### Calculated densities for crystals of space group P-43m

Listed here are 10 crystals of space group P-43m with their densities. These are calculated values, obtained with PBE in VASP 6.6.1, not measurements. Unlike the other columns, the mean atomic mass was not calculated but simply taken from the formula.

| crystal | density (g/cm³) | mean atomic mass (u) |
|---|---|---|
| Zn4Se | 5.7 | 68.1 |
| GaIn3P4 | 4.5 | 67.3 |
| Zn4SeS3 | 4.3 | 54.6 |
| Zn4O | 6.3 | 55.5 |
| Cd3HgSe4 | 5.9 | 106.7 |
| Cd3Te5 | 5.2 | 121.9 |
| Zn4S | 5.3 | 58.7 |
| ScSi3C4 | 3.1 | 22.2 |
| Bi4Te | 7.9 | 192.7 |
| LiBe4 | 1.3 | 8.6 |

Among these crystals the density is highest for Bi4Te and lowest for LiBe4, with values of 7.9 g/cm³ and 1.3 g/cm³. As a rule, crystals with a higher mean atomic mass also have a higher density, though the tendency is not strict. One exception is Cd3Te5. Its mean atomic mass is higher than that of Zn4O (121.9 u against 55.5 u), yet its density is lower (5.2 g/cm³ against 6.3 g/cm³). Although the atoms of Cd3Te5 are heavier than those of Zn4O, Cd3Te5 has the lower density. This is because its volume per atom is larger, 38.96 Å³ compared with 14.73 Å³, which more than makes up for the heavier atoms. The series Zn4O 6.3 g/cm³, Zn4S 5.3 g/cm³, Zn4Se 5.7 g/cm³ replaces one element by the next member of its group at each step. The density does not move the same way throughout.